The following table contains calculated values of Poisson's ratio and estimated Vickers hardness for 13 crystals that contain nitrogen. The calculations were carried out in SevenNet with SevenNet-l3i5+D3(BJ).

```
crystal	structure	Poisson's ratio	estimated Vickers hardness (GPa)
AlGaB2N4	Amm2	0.24	24.0
Al5GaN6	R3	0.26	16.9
Al5GaN6	P31m	0.26	16.9
SiGe2Sn3N8	Cm	0.28	15.5
Ge3Sn3N8	Imm2	0.29	14.2
Ga3InN4	P-43m	0.30	11.5
Ga3In2N5	R3m	0.31	10.0
Si3Sn3N8	Imm2	0.31	15.1
AlIn2N3	P3m1	0.32	8.9
AlGaIn6N8	Pm	0.32	8.5
GaIn3N4	P-43m	0.33	8.4
GaIn4N5	I-4	0.33	8.0
Ga3In2As4N	R3m	0.33	3.4
```

The table can be split into the 7 crystals that contain indium and the rest. The mean Poisson's ratio is 0.32 for the first group and 0.27 for the second. As a rule, crystals with a higher Poisson's ratio are seen to have a lower estimated Vickers hardness, although there are exceptions. An exception to this tendency is formed by Si3Sn3N8 and Ga3InN4. The Poisson's ratio of Si3Sn3N8 is higher (0.31 against 0.30), yet its estimated Vickers hardness (15.1 GPa) is higher than that of Ga3InN4 (11.5 GPa).